The mean nearest-neighbour distance and density were calculated for 17 crystals of space group P-3m1. The method is PBE+D3(BJ). The program is GPAW 26.7.0. Mean atomic mass is fixed by the formula. It is not an output of the calculations.

```
crystal    mean atomic mass (u)  mean nearest-neighbour distance (Å)  density (g/cm³)
Cu3Bi2                      122                               2.5864           10.222
Re2Se3S                     107                               2.4844            9.735
W2SeS3                       90                               2.4298            8.357
HfTeSe                      128                               2.7345            8.057
PbBi4Te7                    161                               3.1166            8.019
HfPtSe2S2                    99                               2.5306            7.943
Mo2TeSe3                     93                               2.5598            7.445
Hf3V2Se10                    95                               2.6017            7.155
HfSn3Te8                    130                               2.9183            7.145
Bi2Sb4Te9                   137                               3.0530            7.114
NbReS4                       68                               2.4225            6.298
In4SeS3                      79                               2.5600            4.900
NbMoS4                       53                               2.4315            4.894
HfSn3S8                      66                               2.5667            4.894
TiMoS4                       45                               2.4091            4.245
Zr3SnS8                      54                               2.5632            4.085
MgAl2H8                       8                               1.6381            1.088
```

The largest value of the mean nearest-neighbour distance is 3.1166 Å, for PbBi4Te7. The smallest is 1.6381 Å, for MgAl2H8. Crystals with a larger mean nearest-neighbour distance mostly have a higher mean atomic mass. One exception is HfSn3S8. It has a larger mean nearest-neighbour distance than Re2Se3S (2.5667 Å against 2.4844 Å), but a lower mean atomic mass (66 u against 107 u).